Films with (100) faces compared by band gap, ionisation energy and electron affinity

Using SIESTA with PBEsol+D3, we computed the band gap, ionisation energy and electron affinity of 15 films with (100) faces. The table summarizes the results. Geometries were relaxed with PBEsol before the runs reported here.

| crystal | crystal structure | film | band gap (eV) | ionisation energy (eV) | electron affinity (eV) |
|---|---|---|---|---|---|
| Na2MgCl4(100) | Pbam | 13.7 Å | 4.119 | 6.480 | 2.4 |
| MgSiN2(100) | Pna2_1 | 7.9 Å | 2.252 | 4.687 | 2.4 |
| Mg2HgTe2Se(100) | Imm2 | 4.5 Å | 2.247 | 5.569 | 3.3 |
| ZnCd2SeS2(100) | I-4m2 | 4.1 Å | 2.251 | 5.714 | 3.5 |
| NaLiAl2Se4(100) | C222_1 | 9.1 Å | 1.190 | 4.685 | 3.5 |
| CaCdF4(100) | C2/m | 18.7 Å | 4.351 | 7.857 | 3.5 |
| AlB2N3(100) | I-4m2 | 5.4 Å | 1.923 | 5.722 | 3.8 |
| AlGaInSb3(100) | Imm2 | 8.9 Å | 0.698 | 4.535 | 3.8 |
| Cd5Te3Se2(100) | I-4m2 | 6.7 Å | 1.405 | 5.314 | 3.9 |
| Ga2AsP(100) | P-4m2 | 17.7 Å | 0.864 | 4.932 | 4.1 |
| AlGaAg2As2I2(100) | C2 | 9.2 Å | 0.639 | 4.739 | 4.1 |
| MgZn4S5(100) | I-4 | 17.1 Å | 1.660 | 5.889 | 4.2 |
| ZnGeN2(100) | Pna2_1 | 13.6 Å | 1.175 | 5.435 | 4.3 |
| CuBiS2(100) | Pnma | 15.4 Å | 0.267 | 4.528 | 4.3 |
| Si2GeN4(100) | P2_1/m | 13.5 Å | 1.280 | 6.885 | 5.6 |

Across the table, electron affinity and band gap mostly move in opposite directions, a larger electron affinity usually meaning a smaller band gap. Compare MgZn4S5(100) and AlGaInSb3(100): MgZn4S5(100) has the larger electron affinity, 4.2 eV against 3.8 eV, yet its band gap of 1.660 eV is larger than the 0.698 eV found for AlGaInSb3(100). Taken as a group, the 3 crystals that contain gallium have a mean band gap of 0.734 eV, while the others have one of 2.010 eV. In this set, the band gap is largest for CaCdF4(100) (4.351 eV) and smallest for CuBiS2(100) (0.267 eV).